We collect here the maximum shift of a host atom and defect formation energy of 13 point defects in crystals that contain zinc. Each value was computed with MACE-MPA-0 using MACE 0.3.16.

| crystal | crystal structure | defect | max. shift of a host atom (Å) | defect formation energy (eV) |
|---|---|---|---|---|
| Mg7ZnO8 | C2/m | O vacancy (site 1 of 4), cell of 31 atoms | 0.028 | 7.4 |
| MgZnCdO3 | P3m1 | Cd vacancy, cell of 23 atoms | 0.104 | 2.7 |
| Zn3Be2Te3Se2 | R3m | Te-on-Se antisite (next to 4 Be), cell of 30 atoms | 0.136 | 0.4 |
| ZnTe | I-4m2 | Zn vacancy, −1.2% biaxial strain in the (001) plane, cell of 31 atoms | 0.154 | 1.7 |
| Zn5Cd3Se4S4 | Cm | Zn-on-Cd antisite (site 1 of 3), cell of 32 atoms | 0.157 | −0.2 |
| MgZnGe2O6 | R3 | Mg-on-Ge antisite (site 2 of 2), cell of 40 atoms | 0.203 | 1.0 |
| Mg2ZnO3 | P-3m1 | H interstitial, cell of 25 atoms | 0.253 | 2.1 |
| Zn2SiO4 | I-42d | Zn-on-Si antisite, cell of 28 atoms | 0.266 | 7.7 |
| La2TiZnO6 | R-3 | Zn-on-La antisite, cell of 30 atoms | 0.345 | 6.7 |
| ZnHgS2 | R3m | Hg vacancy (site 1 of 2), cell of 31 atoms | 0.407 | 1.5 |
| ZnCd3O4 | P-43m | O vacancy, cell of 31 atoms | 0.415 | 2.7 |
| Zn5Cd2O7 | R3m | O vacancy (site 6 of 7), cell of 41 atoms | 0.530 | 3.8 |
| ZnHgSeSO8 | Pm | H interstitial, cell of 25 atoms | 0.721 | −0.8 |

The maximum shift of a host atom varies without a clear dependence on the defect formation energy. The mean defect formation energy is −0.2 eV over the 3 crystals that contain selenium. Over all other crystals it is 3.7 eV. Defects here are uncharged. The pure elements serve as the reservoir for atoms added or removed.